# Calculated minimum direct gaps of crystals that contain indium

My calculations with optB86b-vdW in VASP gave the minimum direct gaps of the 20 crystals that contain indium shown in the table. All structures were taken from an earlier relaxation with PBEsol. The column with the mean atomic mass only depends on the formula, so it is not a calculated result. I should point out that these calculations cannot tell whether every one of these crystals can be made. Some of them exist only on paper.

```json
[
  {"crystal": "InAlSb2 (P-4m2)", "mean atomic mass (u)": 96.33, "minimum direct gap (eV)": 0.50},
  {"crystal": "LuIn3C3 (P6_3/mmc)", "mean atomic mass (u)": 79.35, "minimum direct gap (eV)": 0.30},
  {"crystal": "GaIn3As2P2 (P-4m2)", "mean atomic mass (u)": 78.25, "minimum direct gap (eV)": 0.17},
  {"crystal": "Ga2In4As3P3 (Cm)", "mean atomic mass (u)": 76.37, "minimum direct gap (eV)": 0.18},
  {"crystal": "AlInAs2 (R3m)", "mean atomic mass (u)": 72.91, "minimum direct gap (eV)": 0.54},
  {"crystal": "In2CdO4 (spinel)", "mean atomic mass (u)": 58.01, "minimum direct gap (eV)": 1.10},
  {"crystal": "AlGa3In2P6 (Cm)", "mean atomic mass (u)": 54.30, "minimum direct gap (eV)": 1.23},
  {"crystal": "In3BN4 (Pm)", "mean atomic mass (u)": 51.41, "minimum direct gap (eV)": 0.15},
  {"crystal": "ZnIn2O4 (spinel)", "mean atomic mass (u)": 51.29, "minimum direct gap (eV)": 1.36},
  {"crystal": "Ga3InN4 (Cm)", "mean atomic mass (u)": 47.50, "minimum direct gap (eV)": 1.04},
  {"crystal": "ScInN2 (R-3m)", "mean atomic mass (u)": 46.95, "minimum direct gap (eV)": 2.61},
  {"crystal": "GaInO3 (C2/m)", "mean atomic mass (u)": 46.51, "minimum direct gap (eV)": 1.49},
  {"crystal": "YAlInN3 (P2_1)", "mean atomic mass (u)": 45.45, "minimum direct gap (eV)": 2.24},
  {"crystal": "Al2GaInP4 (R3m)", "mean atomic mass (u)": 45.30, "minimum direct gap (eV)": 1.29},
  {"crystal": "NbInO4 (P2/c)", "mean atomic mass (u)": 45.29, "minimum direct gap (eV)": 3.45},
  {"crystal": "Al2InP3 (P3m1)", "mean atomic mass (u)": 43.62, "minimum direct gap (eV)": 1.63},
  {"crystal": "ScInO3 (C2/m)", "mean atomic mass (u)": 41.55, "minimum direct gap (eV)": 3.04},
  {"crystal": "ScAlIn2O6 (R3)", "mean atomic mass (u)": 39.76, "minimum direct gap (eV)": 3.07},
  {"crystal": "Sc2GaInO6 (R3)", "mean atomic mass (u)": 37.04, "minimum direct gap (eV)": 3.97},
  {"crystal": "Al2GaInN4 (R3m)", "mean atomic mass (u)": 36.82, "minimum direct gap (eV)": 1.08}
]
```

I found the largest minimum direct gap for Sc2GaInO6, at 3.97 eV, while the smallest belongs to In3BN4, at 0.15 eV. Crystals with a larger minimum direct gap mostly have a lower mean atomic mass, though this is a tendency and not a strict rule.

For ScInN2 and Al2GaInN4, the relation is reversed. The minimum direct gap of ScInN2 is larger (2.61 eV against 1.08 eV), but its mean atomic mass is higher (46.95 u against 36.82 u). I split the table into the 4 crystals that contain scandium and the rest. The first group has a mean minimum direct gap of 3.17 eV, the second one of 1.11 eV.